### Table: longitudinal speed of sound, elastic constant C13 and shear modulus of crystals that contain arsenic

Here are longitudinal speed of sound, elastic constant C13 and shear modulus for 13 crystals that contain arsenic. None of these are measured. They were calculated with MACE-MPA-0 in MACE 0.3.16.

| crystal | longitudinal speed of sound (km/s) | C13 (GPa) | shear modulus (GPa) |
|---|---|---|---|
| Ca3BiAs2P (P-6m2) | 3.875 | 12.25 | 11 |
| K2Ca2AsP (P4mm) | 4.013 | 16.37 | 10 |
| MgSnAsP (R3m) | 4.131 | 25.95 | 14 |
| MgHgSn2As4 (I-4) | 3.425 | 40.35 | 13 |
| MgSiAs2 (R-3m) | 5.305 | 47.63 | 39 |
| ScAsO4 (I4_1/a) | 7.003 | 99.93 | 58 |
| Sr2VAsO6 (P4/mmm) | 6.724 | 103.40 | 77 |
| ScAsO4 (I4_1/amd) | 7.334 | 107.32 | 64 |
| NbAs (I4_1md) | 6.179 | 115.62 | 96 |
| Ti2AsC (R-3m) | 6.915 | 116.68 | 81 |
| MoSiAs (P4/nmm) | 6.457 | 131.75 | 82 |
| Hf3Ru3BiAs2 (P3) | 4.491 | 137.86 | 60 |
| Nb2BAs (P6_3/mmc) | 6.735 | 171.06 | 107 |

Sort the crystals by longitudinal speed of sound. The shear modulus then mostly rises along the list. So a higher longitudinal speed of sound tends to go with a higher shear modulus. ScAsO4 (I4_1/a) and NbAs are one exception. The longitudinal speed of sound of ScAsO4 (I4_1/a) is higher (7.003 km/s against 6.179 km/s). But its shear modulus is lower (58 GPa against 96 GPa).